### Calculated elastic constant C13, Debye temperature and mean nearest-neighbour distance of crystals of four elements

The following table gathers 9 crystals of four elements. For each of them, the elastic constant C13, Debye temperature and mean nearest-neighbour distance were obtained by calculation with SevenNet-l3i5 in SevenNet 0.13.0.

| crystal | C13 (GPa) | elastic Debye temperature (K) | mean nearest-neighbour distance (Å) |
|---|---|---|---|
| Li16Sb2N8O (R-3) | 51.9 | 683.6 | 2.03 |
| AlGa2InO6 (P-3m1) | 117.0 | 514.7 | 1.98 |
| ZrWMo2N4 (P-3m1) | 345.8 | 475.0 | 2.22 |
| BaTaPO2 (P4/mmm) | 50.4 | 417.4 | 2.35 |
| TiTaSiC (R3m) | 135.6 | 402.6 | 2.28 |
| Al2In4As3P3 (P3m1) | 35.2 | 291.5 | 2.53 |
| Zr4Ti4Ag3Hg (I4mm) | 87.8 | 246.7 | 2.91 |
| ZnCu2GeSe4 (I-4) | 50.1 | 233.7 | 2.43 |
| AlCdSbSe (R3m) | 28.1 | 196.5 | 2.59 |

Of all the crystals in the table, Li16Sb2N8O has the highest Debye temperature, 683.6 K, and AlCdSbSe the lowest, 196.5 K. A larger mean nearest-neighbour distance mostly goes together with a lower Debye temperature in this table, although some crystals depart from this. One departure from the rule is found in Li16Sb2N8O, whose mean nearest-neighbour distance of 2.03 Å is larger than the 1.98 Å of AlGa2InO6, while its Debye temperature of 683.6 K is higher than the 514.7 K of AlGa2InO6. Among the 3 crystals that contain oxygen, the mean Debye temperature is 538.6 K. The remaining crystals have a mean of 307.7 K.